Films that contain platinum: density of states near the Fermi level and maximum atomic spin moment

The table lists the density of states near the Fermi level and maximum atomic spin moment of 9 films that contain platinum, calculated with WC in SIESTA. The calculations used crystal structures that had been relaxed beforehand with PBEsol.

\begin{tabular}{lrrrr}
\hline
crystal & crystal structure & film & DOS within 0.2 eV of the Fermi level (states/eV per atom) & max. spin moment of an atom (μB) \\
\hline
NiPt(110) & P4/mmm & 5.7 Å & 1.7 & 0.84 \\
NiPt2(0001) & CdI2 type & 19.4 Å & 1.5 & 0.92 \\
Fe3Pt(111) & Cu3Au type & 8.5 Å & 1.1 & 2.90 \\
Fe2NiPt(110) & Pmmm & 4.2 Å & 1.1 & 2.92 \\
Fe2Ni3Pt(110) & P4/mmm & 3.6 Å & 1.1 & 3.06 \\
Fe2PdPt(110) & Pmmm & 8.7 Å & 0.9 & 3.09 \\
Fe2CoPt(001) & Cmcm & 4.1 Å & 0.8 & 3.13 \\
FePt(110) & P4/mmm & 9.5 Å & 0.8 & 3.16 \\
CrPtTe2(11-20) & P-3m1 & 8.3 Å & 0.7 & 3.52 \\
\hline
\end{tabular}

The largest maximum atomic spin moment belongs to CrPtTe2(11-20), at 3.52 μB, while NiPt(110) has the smallest, at 0.84 μB. Crystals with a larger maximum atomic spin moment mostly have a lower density of states near the Fermi level. Grouping the crystals shows that the 6 which contain iron reach a mean maximum atomic spin moment of 3.04 μB, against 1.76 μB for the others.